Computed Debye temperature and lattice thermal conductivity at 300 K across crystals that contain selenium

For 10 crystals that contain selenium, the Debye temperature and lattice thermal conductivity at 300 K were calculated with PBEsol using the unnamed plane-wave code, and the table gives the results.

```
crystal      structure  elastic Debye temperature (K)  lattice thermal conductivity at 300 K (W/(m K))
MgZn5Se6          Pmm2                         265.23                                               12
Mg2Zn3SeS4       I-4m2                         314.96                                               12
InCuSe2          P-4m2                         228.25                                                8
PtSnSe4           Imma                         204.21                                                8
Mg2Zn2CdSe5      I-4m2                         234.20                                                7
Cd5TeSeS3          R3m                         191.04                                                3
GaCd2AgSe4       I-42m                         194.82                                                2
Cd5HgTe4Se2       P3m1                         156.48                                                2
Cu2AgAsSe4       I-42m                         220.49                                                1
SnPb3Te2Se2        R3m                         203.73                                                1
```

The lattice thermal conductivity at 300 K and the Debye temperature mostly rise together across the table. Cd5TeSeS3 and Cu2AgAsSe4 run against this tendency: Cd5TeSeS3 has the higher lattice thermal conductivity at 300 K (3 W/(m K) against 1 W/(m K)), yet its Debye temperature is lower, 191.04 K against 220.49 K. Cd5HgTe4Se2 is a further exception. Its lattice thermal conductivity at 300 K is higher than that of SnPb3Te2Se2 (2 W/(m K) against 1 W/(m K)), yet its Debye temperature is lower than that of SnPb3Te2Se2 (156.48 K against 203.73 K). Of the crystals listed, 3 contain zinc. Their mean lattice thermal conductivity at 300 K is 10 W/(m K), while that of the others is 4 W/(m K).